Data set: crystals that contain lead and their minimum direct gap and mean nearest-neighbour distance

Each row of the table is one of 8 crystals that contain lead. The columns give minimum direct gap and mean nearest-neighbour distance, calculated with PBE and the program VASP.

```
crystal,structure,minimum direct gap (eV),mean nearest-neighbour distance (Å)
Pb4Te2SeS,C2/m,0.662,3.1080
CdPb4Te2Se3,Cm,0.689,3.0815
ZnHgPb6Te8,P2/m,0.536,2.9531
HfSnPb2S6,Pmm2,1.002,2.5255
K2MgPbO4,F-43m,1.196,2.3910
Ta2PbO6,R3,3.194,2.0370
Si3Pb2C5,Cm,1.095,1.9696
Si2Ge3PbN8,Pm,1.199,1.8175
```

For Pb4Te2SeS the mean nearest-neighbour distance is 3.1080 Å, the largest value in the table. For Si2Ge3PbN8 it is 1.8175 Å, the smallest value. The minimum direct gap and the mean nearest-neighbour distance are roughly opposed here. A larger minimum direct gap generally comes with a smaller mean nearest-neighbour distance. Pb4Te2SeS and ZnHgPb6Te8 run against this tendency. Although Pb4Te2SeS has the larger minimum direct gap (0.662 eV, compared with 0.536 eV for ZnHgPb6Te8), its mean nearest-neighbour distance of 3.1080 Å is larger than the 2.9531 Å of ZnHgPb6Te8. The minimum direct gap hardly separates K2MgPbO4 from Si2Ge3PbN8: 1.196 eV against 1.199 eV. The mean nearest-neighbour distance separates them clearly: 2.3910 Å against 1.8175 Å.